### Calculated density of states near the Fermi level and formation energy of crystals of space group R3m that contain tin

For 8 crystals of space group R3m that contain tin, the table gives the density of states near the Fermi level and formation energy as calculated with LDA in Quantum ESPRESSO. The mean atomic mass follows from the formula and is not a calculated result.

| crystal | DOS within 0.2 eV of the Fermi level (states/eV per atom) | mean atomic mass (u) | formation energy (eV/atom) |
|---|---|---|---|
| SiGe3Sn | 0.059 | 73 | 0.06 |
| Si5Sn3 | 0.043 | 62 | 0.13 |
| CdSnN2 | 0.157 | 65 | 0.14 |
| SiGeSn2 | 0.190 | 85 | 0.17 |
| Si4Ge2SnC3 | 0.128 | 41 | 0.34 |
| SiSnPb3 | 0.199 | 154 | 0.34 |
| GeSn2C | 0.185 | 81 | 0.67 |
| GeSn5C4 | 0.349 | 71 | 0.80 |

Of all entries, GeSn5C4 has the highest density of states near the Fermi level and Si5Sn3 the lowest density of states near the Fermi level, with 0.349 states/eV per atom and 0.043 states/eV per atom. In general, the density of states near the Fermi level is higher for crystals whose formation energy is higher. Compared with SiGeSn2, Si4Ge2SnC3 has the higher formation energy (0.34 eV/atom against 0.17 eV/atom), yet its density of states near the Fermi level is lower, at 0.128 states/eV per atom against 0.190 states/eV per atom. Averaged over the 5 crystals that contain silicon, the density of states near the Fermi level is 0.124 states/eV per atom. The remaining crystals average 0.230 states/eV per atom.